# Shear modulus, Poisson's ratio, density and minimum optical phonon frequency of crystals of space group P2

This table gathers calculated values of shear modulus, Poisson's ratio, density and minimum optical phonon frequency for 12 crystals of space group P2. The calculations used SevenNet-0 and were run in SevenNet 0.13.0.

| crystal | shear modulus (GPa) | Poisson's ratio | density (g/cm³) | min. optical phonon at Γ (cm⁻¹) |
|---|---|---|---|---|
| CdCuW2O8 | 30 | 0.3349 | 7.385 | 66 |
| SiCO4 | 67 | 0.2029 | 2.903 | 90 |
| GeCO4 | 47 | 0.2434 | 3.886 | 71 |
| AlCuW2O8 | 45 | 0.3723 | 7.439 | 87 |
| MgCdW2O8 | 45 | 0.3359 | 7.049 | 83 |
| HfSiSn2O8 | 83 | 0.3154 | 7.074 | 129 |
| ScCuW2O8 | 35 | 0.3695 | 7.008 | 73 |
| HfTiNb2Si8 | 57 | 0.3300 | 5.839 | 82 |
| SnCO4 | 26 | 0.3368 | 4.781 | 30 |
| SiSn2PbO8 | 61 | 0.3452 | 7.155 | 105 |
| Zr3HfO8 | 62 | 0.3202 | 6.261 | 105 |
| InCuW2O8 | 34 | 0.3610 | 7.630 | 63 |

The shear modulus and the minimum optical phonon frequency broadly rise together: where the shear modulus is higher, the minimum optical phonon frequency is mostly higher. The trend does not hold for HfTiNb2Si8 and AlCuW2O8. Although HfTiNb2Si8 has the higher shear modulus (57 GPa versus 45 GPa), its minimum optical phonon frequency of 82 cm⁻¹ is lower than the 87 cm⁻¹ of AlCuW2O8. In this set, the shear modulus spans 26 GPa (SnCO4) to 83 GPa (HfSiSn2O8). In the series SiCO4 67 GPa, GeCO4 47 GPa, SnCO4 26 GPa, only one element changes, moving down its group, and the shear modulus decreases every time.